## Crystals of space group P2/m: volume per atom, density and formation energy

We run VASP with PBEsol on 13 crystals of space group P2/m and report their calculated volume per atom, density and formation energy in the table.

```
crystal,volume per atom (Å³),density (g/cm³),formation energy (eV/atom)
Ge2Sn4Te3Se3,26.853,6.39,-0.2824
Cu3Au5Sn8,20.885,10.56,-0.1651
Fe3WSb4,17.836,9.76,0.1346
CoNi3Sn4,16.682,8.83,-0.2569
Ir2RuMoSi8,14.821,7.53,-0.3302
Al6CoCu4Ir,13.531,6.82,-0.2798
YIn5N6,12.866,8.03,-0.2057
NiMo,12.857,9.99,0.0532
Al7Co5Pt2,12.172,8.51,-0.7069
AlInCu2O4,11.749,5.88,-1.6117
AlCo3Cu,11.160,7.96,0.0352
AlGaCu2O4,10.438,5.72,-1.7739
ZrSiGe2O8,9.836,5.52,-2.3813
```

Where the formation energy is higher, the density is usually higher too. One exception involves Al6CoCu4Ir and Al7Co5Pt2. The formation energy of Al6CoCu4Ir is higher (−0.2798 eV/atom against −0.7069 eV/atom), but its density is lower (6.82 g/cm³ against 8.51 g/cm³). AlCo3Cu and CoNi3Sn4 likewise break the pattern. AlCo3Cu shows the higher formation energy, 0.0352 eV/atom compared with −0.2569 eV/atom, but its density is lower, at 7.96 g/cm³ compared with 8.83 g/cm³ for CoNi3Sn4. Splitting the table, we find a mean density of 5.71 g/cm³ for the 3 crystals that contain oxygen and of 8.44 g/cm³ for all others.